### Maximum atomic spin moment and density of states near the Fermi level of point defects in crystals that contain iron

Here are maximum atomic spin moment and density of states near the Fermi level for 12 point defects in crystals that contain iron. Every value was calculated with r2SCAN, using VASP 6.6.1. Structures came from an earlier relaxation with PBEsol.

| crystal | crystal structure | defect | max. spin moment of an atom (μB) | DOS within 0.4 eV of the Fermi level (states/eV per atom) |
|---|---|---|---|---|
| Fe2W | P6_3/mmc | 25% Hf | 2.408 | 0.923 |
| Fe | fcc | close pair of Ir dopants, cell of 27 atoms | 2.727 | 0.880 |
| FePd | NiAs type | Pd vacancy, cell of 35 atoms | 3.163 | 0.854 |
| FePd3 | Cu3Au type | Ni-doped, cell of 32 atoms | 3.470 | 0.788 |
| FeCoNi | P3m1 | 25% Zn | 2.790 | 0.782 |
| FeNiPdPt | Pmmm | 25% Al | 3.317 | 0.679 |
| FeNi3 | Cu3Au type | Mg-doped, cell of 32 atoms | 3.133 | 0.621 |
| Fe3Sn | P6_3/mmc | Ni-doped, cell of 24 atoms | 2.662 | 0.523 |
| Fe6Ge2B | P-62m | Fe-on-Ge antisite, cell of 27 atoms | 2.816 | 0.502 |
| MnAl2FeRh4 | P4/mmm | Al vacancy (site 1 of 2), cell of 31 atoms | 3.746 | 0.478 |
| AlFeCo2 | P4/mmm | 25% Mo | 3.018 | 0.367 |
| AlFe2B2 | Cmmm | 10% C | 1.631 | 0.220 |

For these crystals, knowing the density of states near the Fermi level tells you little about the maximum atomic spin moment.